This brief covers 14 crystals that contain germanium. The minimum direct gaps in the table come from my PBE calculations in Quantum ESPRESSO. The mean atomic mass is not a calculated result. It follows directly from the formula.

\begin{tabular}{lrrr}
\hline
crystal & structure & minimum direct gap (eV) & mean atomic mass (u) \\
\hline
Ti3GeO8 & C2 & 3.559 & 29 \\
K2MgGeO4 & F-43m & 2.474 & 30 \\
CaGeO3 & R-3c & 2.901 & 32 \\
GeO2 & P4\_2/mnm & 1.257 & 35 \\
Si5Ge & P3m1 & 1.341 & 36 \\
Si5Ge & Pmma & 0.717 & 36 \\
Si3Ge & P3 & 0.661 & 39 \\
ZrGe2SnO6 & Fm-3m & 1.588 & 45 \\
Si3Ge2 & R-3m & 0.638 & 46 \\
Si3Ge2 & Imm2 & 0.418 & 46 \\
Si2Ge3 & R3m & 0.445 & 55 \\
Sr6SiGeO2 & Imm2 & 0.227 & 66 \\
CsGeBr3 & cubic perovskite & 0.773 & 89 \\
Hf2NiPtGe2 & P-4m2 & 0.607 & 126 \\
\hline
\end{tabular}

Crystals with a larger minimum direct gap mostly have a lower mean atomic mass, though not in every case. CsGeBr3 and Si3Ge2 (Imm2) do not fit the tendency. With 0.773 eV against 0.418 eV, CsGeBr3 has the larger minimum direct gap, while its mean atomic mass of 89 u is higher than the 46 u of Si3Ge2 (Imm2). Averaged over the 6 crystals that contain oxygen, the minimum direct gap is 2.001 eV, against 0.700 eV for the rest.